Point defects in crystals that contain arsenic: density of states near the Fermi level and outward shift of the neighbours

Listed below are 15 point defects in crystals that contain arsenic together with their density of states near the Fermi level and outward shift of the neighbours, as calculated in VASP 6.6.1 at the r2SCAN level.

| crystal | crystal structure | defect | DOS within 0.4 eV of the Fermi level (states/eV per atom) | mean outward shift of neighbours (Å) |
|---|---|---|---|---|
| BaRu2As2 | I4/mmm | Ru-on-As antisite, cell of 25 atoms | 0.681 | -0.2 |
| LiCoAs | P4/nmm | Li vacancy, cell of 23 atoms | 0.619 | 0.0 |
| BaFe2As2 | I4/mmm | Fe vacancy, cell of 24 atoms | 0.618 | -0.1 |
| GaBAsP | P3m1 | As-on-B antisite, cell of 36 atoms | 0.070 | 0.4 |
| NiAs | NiAs type | As-on-Ni antisite, cell of 32 atoms | 0.495 | 0.1 |
| Nb2AsC | P6_3/mmc | C vacancy, cell of 31 atoms | 0.328 | 0.0 |
| TlPd5As | P4/mmm | Tl-on-Pd antisite (12-fold site), cell of 28 atoms | 0.289 | 0.0 |
| In3AsPN | P3m1 | P-on-N antisite, cell of 24 atoms | 0.076 | 0.2 |
| TaNbAsP | Cm | P-on-As antisite (next to 2 Nb and 4 Ta), cell of 24 atoms | 0.198 | 0.0 |
| BaNiRuAs2 | I-4m2 | Ru vacancy, cell of 24 atoms | 0.653 | -0.2 |
| CaCo2As2 | I4/mmm | Co vacancy, cell of 24 atoms | 0.513 | -0.1 |
| MoAs | P6_3/mmc | Mo vacancy (site 2 of 2), cell of 31 atoms | 0.460 | -0.1 |
| Mo5As4 | I4/m | Mo vacancy (12-fold site), cell of 26 atoms | 0.544 | 0.0 |
| SrPd2AsP | I4mm | P vacancy, cell of 24 atoms | 0.415 | 0.4 |
| CdSnAs2 | R-3m | As-on-Sn antisite, cell of 28 atoms | 0.494 | -0.1 |

The density of states near the Fermi level and the outward shift of the neighbours tend to move in opposite directions: a higher density of states near the Fermi level mostly goes with a smaller outward shift of the neighbours. Compare the Li vacancy in LiCoAs with the Mo vacancy in MoAs. The density of states near the Fermi level is 0.619 states/eV per atom for the Li vacancy in LiCoAs and 0.460 states/eV per atom for the Mo vacancy in MoAs, so the Li vacancy in LiCoAs has the higher density of states near the Fermi level, but its outward shift of the neighbours is larger: 0.0 Å against -0.1 Å. The mean density of states near the Fermi level is 0.190 states/eV per atom among the 4 crystals that contain phosphorus and 0.518 states/eV per atom among those that do not.